Here we collect 7 point defects in crystals that contain oxygen together with their gap between filled and empty levels and maximum atomic spin moment. Every value was calculated with revPBE, using SIESTA 5.4.2. The crystal structures used here had been relaxed beforehand with LDA.

```
crystal    crystal structure                                             defect  gap between filled and empty levels (eV)  max. spin moment of an atom (μB)
TaSbO5                    Pm                   H interstitial, cell of 29 atoms                                       1.1                              0.88
MgSiO3                  C2/m                          N-doped, cell of 30 atoms                                       0.7                              0.67
Mg2TiGeO6                 R3                         Bi-doped, cell of 40 atoms                                       0.3                              0.19
MgTiBi2O6                 R3  Ti-on-Bi antisite (site 2 of 2), cell of 30 atoms                                       0.2                              0.37
Li2MnO3                 C2/m                         Pt-doped, cell of 36 atoms                                       0.1                              3.07
Ti2NbVO8                  Cm                         Pb-doped, cell of 36 atoms                                       0.0                              1.44
MgZnO2                  R-3m                         Ag-doped, cell of 28 atoms                                       0.0                              0.40
```

Knowing the gap between filled and empty levels of a crystal in this table tells us little about its maximum atomic spin moment.